Data on formation energy, mean nearest-neighbour distance and density for crystals that contain fluorine

Using Quantum ESPRESSO 7.5 with rev-vdW-DF2, we calculated the formation energy, mean nearest-neighbour distance and density of 8 crystals that contain fluorine, and the results are collected in the table. Unlike the other columns, the mean atomic mass comes directly from the formula, not from calculation.

| crystal | formation energy (eV/atom) | mean nearest-neighbour distance (Å) | density (g/cm³) | mean atomic mass (u) |
|---|---|---|---|---|
| PTeF (P-6m2) | -0.09 | 2.663 | 5.167 | 59.19 |
| Sb2I2F11 (C2) | -1.96 | 2.018 | 4.308 | 47.09 |
| CdSnF4 (R-3m) | -2.29 | 2.371 | 5.720 | 51.19 |
| AgF2 (Pbca) | -1.17 | 2.104 | 5.727 | 48.62 |
| PbBrF (P4/nmm) | -1.85 | 2.773 | 7.603 | 102.03 |
| NbAlF8 (Amm2) | -3.23 | 1.777 | 3.244 | 27.19 |
| NbGaF8 (Cmmm) | -2.86 | 1.861 | 4.032 | 31.46 |
| TlSbPF (R3m) | -0.78 | 2.606 | 6.561 | 94.03 |

As a rule, though not always, the entries with a larger mean nearest-neighbour distance also show a higher formation energy. For PbBrF (mean nearest-neighbour distance 2.773 Å, formation energy -1.85 eV/atom) and TlSbPF (mean nearest-neighbour distance 2.606 Å, formation energy -0.78 eV/atom), the tendency fails: the larger mean nearest-neighbour distance belongs to PbBrF, yet its formation energy is lower. Values of formation energy range from -3.23 eV/atom for NbAlF8 up to -0.09 eV/atom for PTeF.